This table covers 16 crystals that contain yttrium. Their band gap and effective electron mass were calculated with mBJ using VASP. Relaxed structures served as input, obtained beforehand with PBE. Only the formula is needed for the mean atomic mass, which is therefore not a result of the calculations.

```
crystal       structure  band gap (eV)  mean atomic mass (u)  electron mass (mₑ)
YGaInN3            I4mm            1.0                  52.6                 0.1
YAlInN3            I4mm            1.8                  45.5                 0.2
Y2ScInN4         I4/mmm            1.3                  49.2                 0.2
YScIn2N4           Pmm2            2.2                  52.4                 0.3
YAl2InN4             Pm            2.2                  39.2                 0.3
YAlN2              P3m1            2.9                  36.0                 0.3
YAgO2              R-3m            2.7                  57.2                 0.5
LuYAl2O6          P-3m1            5.4                  41.4                 0.5
Y2InN3            P-3m1            2.2                  55.8                 0.5
YSc4Al4InN10        P-1            1.9                  31.6                 0.6
CaYScO4            I4mm            4.7                  34.0                 0.8
Y2O3              P-3m1            5.5                  45.2                 0.9
LaYMgO4            I4mm            4.1                  45.2                 1.2
YF3               Fm-3m            6.8                  36.5                 1.2
YBe2N2Cl          P-6m2            2.0                  28.4                 1.3
YScF6             P-3m1            6.5                  31.0                 2.2
```

The band gap and the effective electron mass mostly rise together in this table. LuYAl2O6 runs against this tendency: its band gap of 5.4 eV is larger than that of YBe2N2Cl (2.0 eV), yet its effective electron mass, 0.5 mₑ, is smaller than the 1.3 mₑ of YBe2N2Cl.